## Table: surface energy and mean nearest-neighbour distance for films that contain bromine

This table holds the surface energy and mean nearest-neighbour distance for 16 films that contain bromine. None of it is measured: the numbers were computed with PET-MAD-S 1.6, using UPET.

| crystal | crystal structure | film | surface energy (J/m²) | mean nearest-neighbour distance (Å) |
|---|---|---|---|---|
| CsBrF6(11-20) | R-3 | 4.0 Å | 0.126 | 2.0260 |
| Cu2PBr(11-20) | R3m | 3.6 Å | 0.373 | 2.2185 |
| Mg3Br4F2(100) | I4/mmm | 7.7 Å | 0.132 | 2.2585 |
| Zn6As3BrCl2(10-10) | P31m | 6.2 Å | 0.275 | 2.3619 |
| GaCuAsBr(11-20) | R3m | 6.1 Å | 0.453 | 2.3677 |
| Cd3Br4F2(100) | I4/mmm | 15.8 Å | 0.138 | 2.4274 |
| Na2BrF(110) | P4/mmm | 5.6 Å | 0.033 | 2.4516 |
| PbBrF(100) | P4/nmm | 4.1 Å | 0.213 | 2.5241 |
| CdBiS2Br(010) | C2/m | 4.0 Å | 0.242 | 2.5813 |
| Na5Br2Cl3(100) | C2/m | 9.1 Å | 0.250 | 2.7547 |
| CaBr2(001) | Pnnm | 10.8 Å | 0.409 | 2.8257 |
| YTlBr4(010) | Cmmm | 5.2 Å | 0.047 | 2.8807 |
| CsCdBr3(10-10) | P6_3/mmc | 13.2 Å | 0.112 | 2.9674 |
| CsPbBr3(010) | Pnma | 9.3 Å | 0.190 | 2.9751 |
| SrCaBr4(11-20) | R-3m | 7.8 Å | 0.295 | 3.0286 |
| Rb2BrCl(110) | P4/mmm | 8.7 Å | 0.204 | 3.4111 |

Of all the entries, Rb2BrCl(110) has the largest mean nearest-neighbour distance, at 3.4111 Å, and CsBrF6(11-20) has the smallest, at 2.0260 Å. Knowing the mean nearest-neighbour distance of a crystal here does not tell you much about its surface energy. Zn6As3BrCl2(10-10) and GaCuAsBr(11-20) have nearly the same mean nearest-neighbour distance, 2.3619 Å and 2.3677 Å, but clearly different values of the surface energy, 0.275 J/m² and 0.453 J/m².